**Density of states near the Fermi level, surface energy and work function in films that contain silicon**

We calculated the density of states near the Fermi level, surface energy and work function of 14 films that contain silicon. The method was PBEsol. The program was Quantum ESPRESSO 7.5. The results are collected in the table below.

```
crystal,crystal structure,film,DOS within 0.2 eV of the Fermi level (states/eV per atom),surface energy (J/m²),work function (eV)
NiMoSi(110),half-Heusler,5.9 Å,0.827,2.0,4.8
WMo2Si6(001),Immm,4.8 Å,0.813,2.9,4.8
TiSiGe(001),C2/c,4.3 Å,0.771,1.8,4.0
TiMoSi4(110),F222,6.1 Å,0.617,2.6,4.3
LaNiPtSi2(100),I4mm,8.3 Å,0.569,1.5,4.2
PdSi(100),Pnma,5.5 Å,0.523,1.8,5.0
ZrNiSi2(010),Pmn2_1,11.3 Å,0.507,2.3,3.4
ScIrSi3(100),I4mm,6.1 Å,0.496,1.3,4.5
CoNiSi4(100),Pmmn,5.7 Å,0.496,1.9,5.0
TiPdSi2(100),Pmn2_1,7.8 Å,0.487,1.4,4.5
CoSi2(111),fluorite,18.4 Å,0.471,1.8,5.2
BaPtSi(001),P2_13,13.3 Å,0.449,1.1,3.1
CoNiIrSi6(100),I4mm,3.8 Å,0.425,1.6,4.7
PdPtSiGe(110),Pmc2_1,9.3 Å,0.352,1.2,4.8
```

There is a tendency in the table. Crystals with a higher surface energy generally show a higher density of states near the Fermi level. It holds for most crystals, but not necessarily for all. Take ZrNiSi2(010) and TiSiGe(001) as a counterexample. Their surface energy values are 2.3 J/m² and 1.8 J/m². Their density of states near the Fermi level values are 0.507 states/eV per atom and 0.771 states/eV per atom. So ZrNiSi2(010) has the higher surface energy, but its density of states near the Fermi level is lower.